## Crystals that contain mercury: computed density, maximum zone-centre phonon frequency without LO shift, formation energy and volume per atom

The table lists density, maximum zone-centre phonon frequency without LO shift, formation energy and volume per atom for 12 crystals that contain mercury, calculated at the PET-MAD-S 1.6 level with UPET 0.3.1.

| crystal | density (g/cm³) | max. phonon at Γ, no LO shift (cm⁻¹) | formation energy (eV/atom) | volume per atom (Å³) |
|---|---|---|---|---|
| ZnHgSe2 (R-3m) | 8.28 | 162.5 | −0.313 | 21.24 |
| ZnHg2N2 (I4/mmm) | 10.79 | 639.0 | 0.836 | 15.22 |
| Mg2Hg2TeSe3 (P3m1) | 5.69 | 308.5 | −0.773 | 29.73 |
| Zn2Hg2TeSe2S (P3m1) | 6.66 | 297.4 | −0.482 | 26.49 |
| LiMgHg (half-Heusler) | 6.15 | 378.2 | −0.049 | 20.88 |
| Hg4TeSe2S (P3m1) | 7.69 | 237.8 | −0.217 | 30.24 |
| Zn3Hg2SeS4 (R3m) | 5.90 | 328.8 | −0.644 | 22.63 |
| Zn2HgTe2Se (P3m1) | 6.39 | 191.9 | −0.478 | 28.82 |
| Hg2PCl (P3m1) | 6.83 | 301.1 | −0.202 | 28.41 |
| AlGaHgSe4 (I-4) | 5.55 | 366.2 | −0.722 | 26.19 |
| CaHgI3 (R3c) | 5.11 | 165.7 | −1.236 | 40.41 |
| Zn5Hg3SeS7 (P3m1) | 5.74 | 331.4 | −0.679 | 22.27 |

A higher formation energy generally goes with a higher density across these crystals. The tendency does not hold for LiMgHg and ZnHgSe2. With a higher formation energy (−0.049 eV/atom against −0.313 eV/atom), LiMgHg still has a lower density (6.15 g/cm³ against 8.28 g/cm³). The formation energies span −1.236 eV/atom (CaHgI3) to 0.836 eV/atom (ZnHg2N2).